We report here the Young's modulus and density of 9 crystals that contain germanium, as calculated at the rVV10 level in the unnamed code.

\begin{tabular}{lrrr}
\hline
crystal & structure & Young's modulus (GPa) & density (g/cm³) \\
\hline
Sc2Ge2S5 & P-3m1 & 62 & 3.409 \\
Ge4Se3S & R3m & 56 & 4.829 \\
Si3GeS8 & I-42m & 50 & 2.645 \\
SiGeS4 & I4\_1/a & 47 & 2.878 \\
Ge4Te3S & Pm & 47 & 5.231 \\
Ge2SeS & P2\_1/m & 42 & 4.502 \\
GePbSe2 & R3m & 39 & 6.303 \\
GePb3Se4 & R-3m & 34 & 6.789 \\
GeSe2 & CdI2 type & 33 & 5.421 \\
\hline
\end{tabular}

Broadly speaking, the Young's modulus and the density move in opposite directions: where the former is higher, the latter is usually lower. Ge4Se3S and SiGeS4 depart from this pattern: with 56 GPa against 47 GPa, Ge4Se3S has the higher Young's modulus, yet its density of 4.829 g/cm³ is higher than the 2.878 g/cm³ found for SiGeS4.